## Calculated elastic constant C12, mean nearest-neighbour distance and density for crystals that contain molybdenum

We calculated elastic constant C12, mean nearest-neighbour distance and density for 15 crystals that contain molybdenum with PET-OMAD-S, using UPET. The table gives the results. Not all of these crystals are necessarily possible to make. Calculations like these do not decide this, and some exist only on paper.

| crystal | structure | C12 (GPa) | mean nearest-neighbour distance (Å) | density (g/cm³) |
|---|---|---|---|---|
| ReMo | P3m1 | 328.80 | 2.727 | 15.5 |
| TiMo3 | R-3m | 161.41 | 2.693 | 9.1 |
| Ru11Mo | R32 | 193.97 | 2.631 | 12.4 |
| Al2Ru3Mo3 | R32 | 170.96 | 2.486 | 9.4 |
| TaWMoP3 | P3m1 | 130.38 | 2.457 | 10.5 |
| HfMoAsC | P3m1 | 108.26 | 2.327 | 10.7 |
| HfMoPC | P3m1 | 112.90 | 2.305 | 9.8 |
| Nb3MoN4 | Pm-3m | 183.87 | 2.180 | 8.6 |
| TiMoC2 | P4/mmm | 220.61 | 2.149 | 7.0 |
| TiVMoN3 | P3m1 | 178.61 | 2.069 | 7.1 |
| TiMoC | I-4m2 | 126.98 | 2.039 | 6.9 |
| NaMo3O9 | P6/mmm | 102.73 | 1.966 | 4.2 |
| MoTe3O12 | R-3 | 26.47 | 1.945 | 5.4 |
| MoTeO6 | P4/mmm | 1.07 | 1.907 | 4.6 |
| ReMoO6 | P6/mmm | 89.10 | 1.875 | 5.3 |

The highest elastic constant C12 is found for ReMo and the lowest elastic constant C12 for MoTeO6, at 328.80 GPa and 1.07 GPa. In most cases, the mean nearest-neighbour distance increases as the elastic constant C12 does. TiMoC2 departs from this. Its elastic constant C12 is higher than that of TiMo3 (220.61 GPa against 161.41 GPa), yet its mean nearest-neighbour distance is smaller (2.149 Å against 2.693 Å). The mean elastic constant C12 is 54.84 GPa for the 4 crystals that contain oxygen and 174.25 GPa for the remainder.